Band gap, effective hole mass, density and mean nearest-neighbour distance of crystals of space group P31m that contain sulfur

This table covers 6 crystals of space group P31m that contain sulfur. For each, the band gap, effective hole mass, density and mean nearest-neighbour distance were computed with PBE+D3(BJ). GPAW was used.

<table>
<tr><th>crystal</th><th>band gap (eV)</th><th>hole mass (mₑ)</th><th>density (g/cm³)</th><th>mean nearest-neighbour distance (Å)</th></tr>
<tr><td>Ga6In6TeSe9S2</td><td>0.571</td><td>0.19</td><td>5.141</td><td>2.55</td></tr>
<tr><td>Ga12TeSe6S5</td><td>1.018</td><td>0.28</td><td>4.642</td><td>2.43</td></tr>
<tr><td>Al4Te2SeS</td><td>0.857</td><td>0.34</td><td>3.716</td><td>2.50</td></tr>
<tr><td>AlGa9In2Se3S9</td><td>1.291</td><td>0.38</td><td>4.193</td><td>2.39</td></tr>
<tr><td>Al2Ga9InSe3S9</td><td>1.436</td><td>0.40</td><td>3.998</td><td>2.38</td></tr>
<tr><td>Hf3SeS5</td><td>0.725</td><td>0.57</td><td>6.481</td><td>2.55</td></tr>
</table>

Crystals with a larger mean nearest-neighbour distance mostly have a smaller band gap. This is a tendency, not a strict rule. The band gaps obtained with PBE+D3(BJ) are usually smaller than measured band gaps.